PBEsol+D3 calculations in GPAW 26.7.0 supply the band gap and lattice parameter a for the 15 crystals of space group R3m of this table. The mean atomic mass is derived from the formula alone.

```
crystal    band gap (eV)  a (Å)  mean atomic mass (u)
Ga2PBr             1.013   3.88                  62.6
Ga2AsP             1.000   3.93                  61.3
Mg2AsI             0.749   4.38                  62.6
In2SeS             0.489   3.91                  85.2
Al2PBr             0.448   3.87                  41.2
InBiTeSe2          0.310   4.13                 121.9
GaInSe2            0.305   3.85                  85.6
BiAsTeSe2          0.286   4.02                 113.9
InSe               0.285   3.98                  96.9
Ga2TeSe            0.245   3.91                  86.5
BiSbTeSe2          0.220   4.14                 123.3
GaBP2              0.191   3.51                  35.6
Cd2AsI             0.000   4.43                 106.7
Hg2AsI             0.000   4.45                 150.8
GaTlTeSe           0.000   4.06                 120.2
```

Where the lattice parameter a is larger, the mean atomic mass is usually higher as well. Compared with InSe, Mg2AsI has the larger lattice parameter a (4.38 Å against 3.98 Å) and still the lower mean atomic mass (62.6 u against 96.9 u). At 4.45 Å, the lattice parameter a of Hg2AsI is the largest in the table. That of GaBP2, at 3.51 Å, is the smallest.

With PBEsol+D3, calculated band gaps tend to fall short of measured ones.